Point defects in crystals that contain nitrogen: defect formation energy and outward shift of the neighbours

The defect formation energy and outward shift of the neighbours listed here for 8 point defects in crystals that contain nitrogen are calculated values (PBE, VASP 6.6.1).

| crystal | crystal structure | defect | defect formation energy (eV) | mean outward shift of neighbours (Å) |
|---|---|---|---|---|
| Al4PN3 | Pm | Al vacancy (site 3 of 4), +1.5% biaxial strain in the (001) plane, cell of 31 atoms | 4.7 | 0.3 |
| Hf5N5O2 | C2/m | Hf vacancy (next to 5 N and 1 O), cell of 35 atoms | 5.8 | 0.2 |
| Al2GaN3 | Cm | Ga vacancy (site 2 of 2), cell of 23 atoms | 7.1 | 0.2 |
| Si2GeN4 | Pm | N vacancy (site 5 of 8), cell of 27 atoms | 5.3 | 0.0 |
| Mg3Al2N4 | C2/c | Al-on-Mg antisite (6-fold site), cell of 36 atoms | 2.1 | 0.0 |
| Ga2PN | P3m1 | P vacancy (site 2 of 3), cell of 35 atoms | 1.5 | -0.1 |
| RuWN2 | P3m1 | N vacancy (next to 1 Ru and 3 W), cell of 35 atoms | 0.8 | -0.1 |
| Al2Ga4P3N3 | P3m1 | P vacancy (site 3 of 3), cell of 35 atoms | 1.7 | -0.2 |

No crystal in the table exceeds the Ga vacancy in Al2GaN3 in defect formation energy (7.1 eV), and none falls below the N vacancy in RuWN2 (0.8 eV). A larger outward shift of the neighbours generally goes with a higher defect formation energy here, though not in every case. Not every pair fits. Although the outward shift of the neighbours of the Al vacancy in Al4PN3 is larger than that of the Hf vacancy in Hf5N5O2 (0.3 Å, 0.2 Å), its defect formation energy, 4.7 eV, is lower than the 5.8 eV of the Hf vacancy in Hf5N5O2. The energies refer to neutral defects and to atoms taken from or returned to the pure elements.